# Computed band gaps of crystals that contain indium

We run GPAW 26.7.0 with PBE0@PBE on 13 crystals that contain indium and report their calculated band gaps in the table. The crystal structures stem from an earlier r2SCAN relaxation. The mean atomic mass does not come from the calculations but follows from the formula.

```
crystal             band gap (eV)  mean atomic mass (u)
InBO3 (R-3c)                5.395                    35
Al2InN3 (Cmc2_1)            4.125                    35
In2SiGeO7 (Cm)              4.964                    40
AlGa4InN6 (Cm)              3.562                    42
Rb2KInF6 (Fm-3m)            8.304                    44
AlIn3O6 (Cm)                3.340                    47
AlIn2N3 (I-4m2)             2.084                    50
AlIn5N6 (P31m)              1.799                    57
AlGa2In3P6 (Cm)             2.323                    58
YIn2N3 (C2/c)               2.398                    60
InTlS2 (R-3m)               1.887                    96
Al2In3Sb4As (Imm2)          1.308                    96
AlIn2Sb3 (Imm2)             1.323                   104
```

Of all entries, Rb2KInF6 has the largest band gap, at 8.304 eV, and Al2In3Sb4As has the smallest, at 1.308 eV. A higher mean atomic mass tends to go with a smaller band gap in this set.

Rb2KInF6 and Al2InN3 run against this tendency: Rb2KInF6 has the higher mean atomic mass of the two (44 u against 35 u), yet its band gap, 8.304 eV, is larger than that of Al2InN3, 4.125 eV. YIn2N3 and AlIn2N3 likewise break the pattern. YIn2N3 shows the higher mean atomic mass, 60 u compared with 50 u, but its band gap is larger, at 2.398 eV compared with 2.084 eV for AlIn2N3.